Below are 17 crystals of space group Cm with their maximum zone-centre phonon frequency without LO shift, minimum optical phonon frequency and shear modulus. We computed them with SevenNet-0, using SevenNet. The column with mean atomic mass needs no calculation. The formula fixes it.

```
crystal      max. phonon at Γ, no LO shift (cm⁻¹)  min. optical phonon at Γ (cm⁻¹)  mean atomic mass (u)  shear modulus (GPa)
NiCu3Pt2                                      247                               54                   107                55.53
Hg5Se2S3                                      256                               20                   126                11.04
TaWMoSi6                                      344                               82                    70                63.90
FeCoNi2Si8                                    372                               66                    38                18.17
AlIn3Sb2P2                                    375                               33                    85                16.37
Al2GaAsP2                                     396                               69                    43                32.72
Al4GaB3Sb8                                    496                               42                    74                17.36
CaMg2CdO4                                     509                               89                    33                26.48
Al2In3BP6                                     560                               40                    50                26.53
ZnIn4SnN6                                     562                               84                    61                51.53
La2LuY3O9                                     572                               60                    58                46.54
TiMoCN                                        624                               57                    42                51.69
HfTa5Si3C3                                    630                               72                   100                68.41
LaLu5Al2O12                                   730                               64                    63                59.68
Al3InSn2O8                                    813                               38                    40                30.07
Sc3MnBC3                                     1022                              139                    30                61.85
GePb4C3                                      1398                               16                   117                10.75
```

Where the shear modulus is higher, the minimum optical phonon frequency is usually higher too. The trend fails for NiCu3Pt2 and CaMg2CdO4. NiCu3Pt2 has the higher shear modulus of the two, 55.53 GPa against 26.48 GPa. Still, its minimum optical phonon frequency is lower, at 54 cm⁻¹ against 89 cm⁻¹. Across the table, the minimum optical phonon frequency ranges from 16 cm⁻¹ for GePb4C3 to 139 cm⁻¹ for Sc3MnBC3.

Some of these crystals exist only on paper. The calculations do not show whether they can all be made.